This section turns to 15 crystals of space group C2/m, whose mean nearest-neighbour distance, shear modulus and bulk modulus were computed with rigid-ion Morse as implemented in LAMMPS and are listed in the table that follows.

```
crystal    mean nearest-neighbour distance (Å)  shear modulus (GPa)  bulk modulus (GPa)
Ba2Sn3O8                                2.1297                33.96               89.36
ZrO2                                    2.0533                58.34              207.21
Mg4SiSnO8                               1.9184                64.49              146.70
CaZn3O4                                 2.0862                67.38              126.83
Sc2SiGeO7                               1.7353                69.49              165.00
Sr2ZrSnO6                               2.1592                76.29              156.08
ZrZnO3                                  1.9984                77.54              164.84
ZrTiZn2O6                               1.9396                81.94              159.57
Sc2Si2O7                                1.6952                84.29              174.09
Ca2ZrTiO6                               2.0451                91.15              184.18
Mg3ZnO4                                 2.1028               103.61              173.31
MgNiO2                                  2.1029               107.99              180.13
Si2GeSnO8                               1.8266               134.25              279.41
Si3GeO8                                 1.8270               147.06              295.80
SiGe3O8                                 1.8559               158.42              286.79
```

Looking across the table, the bulk modulus is mostly higher where the shear modulus is higher, even if this does not hold for every pair of crystals. An exception can be seen in ZrTiZn2O6 compared with ZrO2, since ZrTiZn2O6 has a higher shear modulus (81.94 GPa as opposed to 58.34 GPa) but a lower bulk modulus (159.57 GPa as opposed to 207.21 GPa).